**Crystals of three elements: electronic permittivity, elastic constant C44 and density**

The data set covers 9 crystals of three elements. For each of them it gives the electronic permittivity, elastic constant C44 and density, calculated with PBE using VASP.

```
crystal           electronic relative permittivity  C44 (GPa)  density (g/cm³)
K8SeS3 (Pm-3m)                                 3.2          8              1.9
ScIn3O6 (R3)                                   4.9         61              6.2
Cs2NiF6 (Fm-3m)                                2.3          7              3.9
Sc2GaN3 (P-3m1)                                9.7         86              5.1
SrMg2P2 (P-3m1)                                7.8         45              2.8
Hf3SnO8 (P-43m)                                5.1         31              9.6
AlPO4 (I-4)                                    2.1         17              2.1
MgZnSe2 (P6_3mc)                               5.9         17              4.1
LiAlC (P6_3/mmc)                               9.7         41              2.1
```

Sorting by elastic constant C44 brings out a trend: the electronic permittivity is mostly higher where the elastic constant C44 is higher, even if not in every case. One exception is ScIn3O6: its elastic constant C44 is higher than that of MgZnSe2 (61 GPa against 17 GPa), yet its electronic permittivity is lower, at 4.9 against 5.9. At the top end of the elastic constant C44 range stands Sc2GaN3 with 86 GPa. The bottom end is Cs2NiF6 with 7 GPa.